For 15 crystals that contain silicon, the table gives the minimum direct gaps as PBEsol calculations in FLEUR yield them. The structures we use had previously been relaxed with a different method, r2SCAN. We derive the mean atomic mass from the formula rather than from the calculations.

| crystal | minimum direct gap (eV) | mean atomic mass (u) |
|---|---|---|
| FeSi (P2_13) | 0.16 | 42.0 |
| SiGe3 (P-6m2) | 0.24 | 61.5 |
| RuSi (P2_13) | 0.33 | 64.6 |
| Si3Ge5 (P-43m) | 0.44 | 55.9 |
| SiGe (Pmma) | 0.49 | 50.4 |
| CrSi2 (P6_422) | 0.53 | 36.1 |
| Si7Ge (P-4m2) | 0.55 | 33.7 |
| Si2Sn (Imm2) | 0.59 | 58.3 |
| MgSiAs2 (I-42d) | 1.12 | 50.6 |
| Zn3SiGe2N6 (C2/m) | 1.12 | 37.8 |
| TiSiO4 (I-4m2) | 2.41 | 23.3 |
| ZnSiO3 (Imm2) | 2.57 | 28.3 |
| Si3GeO8 (C2/m) | 4.03 | 23.7 |
| Si3N4 (P6_3/m) | 4.40 | 20.0 |
| MgSiO3 (R3c) | 5.60 | 20.1 |

A larger minimum direct gap usually goes with a lower mean atomic mass, although the trend is not strict. Compare Si2Sn with FeSi: the minimum direct gap of Si2Sn, 0.59 eV, exceeds that of FeSi, 0.16 eV, yet the mean atomic mass of Si2Sn, 58.3 u, is higher than the 42.0 u of FeSi. A further exception involves MgSiAs2 and CrSi2. The minimum direct gap of MgSiAs2 is larger than that of CrSi2 (1.12 eV versus 0.53 eV), but the mean atomic mass of MgSiAs2, at 50.6 u, is higher than the 36.1 u of CrSi2. Of all entries, MgSiO3 shows the largest minimum direct gap (5.60 eV), while FeSi shows the smallest (0.16 eV). The 4 crystals that contain oxygen have a mean minimum direct gap of 3.65 eV, the others one of 0.91 eV.